# Computed maximum atomic spin moment, distance to the site's neighbours and change in volume per atom across point defects in crystals that contain barium

Calculations with GPAW at the r2SCAN level have now been completed for 6 point defects in crystals that contain barium, and the table gives their maximum atomic spin moment, distance to the site's neighbours and change in volume per atom.

```
crystal    crystal structure                      defect  max. spin moment of an atom (μB)  mean distance to neighbours (Å)  change in volume (%)
BaBrF                 P4/nmm  Se-doped, cell of 24 atoms                             0.357                            3.412                  0.57
Ba2HfRuO6              Fm-3m                     16.7% N                             1.662                            2.055                  1.69
BaAlBO3F2              P-62c                      25% La                             0.427                            2.821                 -1.45
BaH2                    Pnma  Sc-doped, cell of 24 atoms                             0.037                            2.376                 -7.57
Ba2LaNbO6               C2/m                    16.7% Cl                             0.642                            2.646                 11.29
Ba2NbFeO6             P4/mmm                     16.7% F                             3.723                            2.069                  2.13
```

The largest maximum atomic spin moment in the table belongs to Ba2NbFeO6 with 16.7% F, at 3.723 μB, and the smallest to Sc-doped BaH2, at 0.037 μB. As a rule, a larger change in volume per atom goes along with a larger maximum atomic spin moment in this table. For Se-doped BaBrF and BaAlBO3F2 with 25% La, things go the other way: Se-doped BaBrF leads in change in volume per atom with 0.57 % against -1.45 %, but its maximum atomic spin moment is smaller, at 0.357 μB compared with 0.427 μB.